## Table of minimum optical phonon frequency, density, volume per atom and Fermi velocity for crystals of space group I-4m2

Below are 8 crystals of space group I-4m2. The minimum optical phonon frequency, density, volume per atom and Fermi velocity in the table come from r2SCAN calculations run in the unnamed code.

```
crystal,min. optical phonon at Γ (cm⁻¹),density (g/cm³),volume per atom (Å³),mean Fermi velocity (×10⁵ m/s)
SnPb,33,9.01,30.036,12.8
GaSn,34,6.78,23.078,11.8
SnBi,45,8.80,30.916,10.8
TiGa2Ag,94,7.54,16.252,4.5
AlCuAg2,105,8.41,15.113,10.7
AlCuRu2,149,9.25,13.132,2.7
TiAl2Ag,157,5.37,16.212,4.1
TiNbAl2,178,4.91,16.460,3.5
```

There is a tendency for the Fermi velocity to be lower where the minimum optical phonon frequency is higher. Compare AlCuAg2 with TiGa2Ag: at 105 cm⁻¹ against 94 cm⁻¹, the minimum optical phonon frequency of AlCuAg2 is higher, while its Fermi velocity of 10.7 ×10⁵ m/s is higher than the 4.5 ×10⁵ m/s of TiGa2Ag. SnPb sits at the low end with a minimum optical phonon frequency of 33 cm⁻¹, and TiNbAl2 at the high end with 178 cm⁻¹.